**Calculated volume per atom and density of crystals that contain phosphorus**

For this entry we calculated the volume per atom and density of 6 crystals that contain phosphorus, using LDA as implemented in VASP. The mean atomic mass is not a calculated result. It follows directly from the formula.

| crystal | volume per atom (Å³) | density (g/cm³) | mean atomic mass (u) |
|---|---|---|---|
| TaWMoP3 (Amm2) | 14.477 | 10.6 | 92.28 |
| Ga4BiSb2P (I-4) | 26.142 | 6.1 | 95.30 |
| AlTlAsP (R3m) | 24.351 | 5.7 | 84.31 |
| Al2BiP (R3m) | 25.198 | 4.8 | 73.48 |
| NaCdP (P6_3mc) | 23.929 | 3.8 | 55.46 |
| AlBP2 (P-4m2) | 15.467 | 2.7 | 24.93 |

The highest density belongs to TaWMoP3, with 10.6 g/cm³, and the lowest density to AlBP2, with 2.7 g/cm³. There is a rough trend in the table: a higher density mostly comes with a higher mean atomic mass. An exception to watch for is TaWMoP3. Its density of 10.6 g/cm³ is above the 6.1 g/cm³ of Ga4BiSb2P, and still its mean atomic mass (92.28 u) is lower than that of Ga4BiSb2P (95.30 u). It may look odd that Ga4BiSb2P is less dense than TaWMoP3 while its atoms are heavier. The explanation is the volume per atom: 26.142 Å³ for Ga4BiSb2P against 14.477 Å³ for TaWMoP3. Since density is mean atomic mass over volume per atom, the extra room more than makes up for the heavier atoms. Averaged over the 3 crystals that contain aluminium, the density is 4.4 g/cm³, compared with 6.8 g/cm³ for the remaining ones.